## Crystals of three elements: formation energy and effective hole mass

The values of formation energy and effective hole mass in the table come from LDA calculations in CP2K on 13 crystals of three elements.

\begin{tabular}{lrrr}
\hline
crystal & structure & formation energy (eV/atom) & hole mass (mₑ) \\
\hline
Mg4TeSe3 & P3m1 & -1.0701 & 0.46 \\
InAlN2 & R3m & -0.8688 & 0.37 \\
Zn2SeS & Cm & -0.8006 & 0.32 \\
NaBrF & I4/mmm & -1.9417 & 1.04 \\
CaMg5N4 & C2 & -0.8649 & 0.41 \\
GaInSe2 & P-3m1 & -0.5039 & 0.11 \\
TiAl2O5 & Cmcm & -3.3694 & 1.01 \\
Mg6Te5Se & P3m1 & -0.8658 & 0.41 \\
Ga2BP3 & P3m1 & -0.2184 & 0.23 \\
CrMoSe4 & P-6m2 & -0.5836 & 1.32 \\
Al5InP6 & C222 & -0.5647 & 0.36 \\
Mg5ZnSe6 & R3 & -1.0818 & 0.43 \\
ZnCd3Te4 & Cm & -0.3696 & 0.17 \\
\hline
\end{tabular}

The formation energy ranges from −3.3694 eV/atom for TiAl2O5 to −0.2184 eV/atom for Ga2BP3. Crystals with a higher formation energy mostly have a smaller effective hole mass. CrMoSe4 and InAlN2 run against this tendency: CrMoSe4 has the higher formation energy of the two (−0.5836 eV/atom against −0.8688 eV/atom), yet its effective hole mass, 1.32 mₑ, is larger than that of InAlN2, 0.37 mₑ. For the 3 crystals that contain aluminium, the mean formation energy is −1.6010 eV/atom, while the remaining crystals average −0.8300 eV/atom.